### Crystals that contain oxygen: density and band gap

Below are density and band gap for 7 crystals that contain oxygen. These are calculated values, obtained with PBE+D3 in CP2K.

```
crystal    structure  density (g/cm³)  band gap (eV)
Ca3PbO         Pm-3m              5.0           0.00
SeO2          Pmc2_1              4.0           3.37
MgZnSn2O4       I4mm              4.7           1.53
MgZn5O6           Cm              5.0           1.07
AlGaO3           R3c              5.2           3.65
GeO2          P6_222              3.5           2.92
LaAgO2          R-3m              5.9           2.79
```

We find no clear trend of the band gap with the density in this set. The highest density is found for LaAgO2, with 5.9 g/cm³. The lowest is found for GeO2, with 3.5 g/cm³.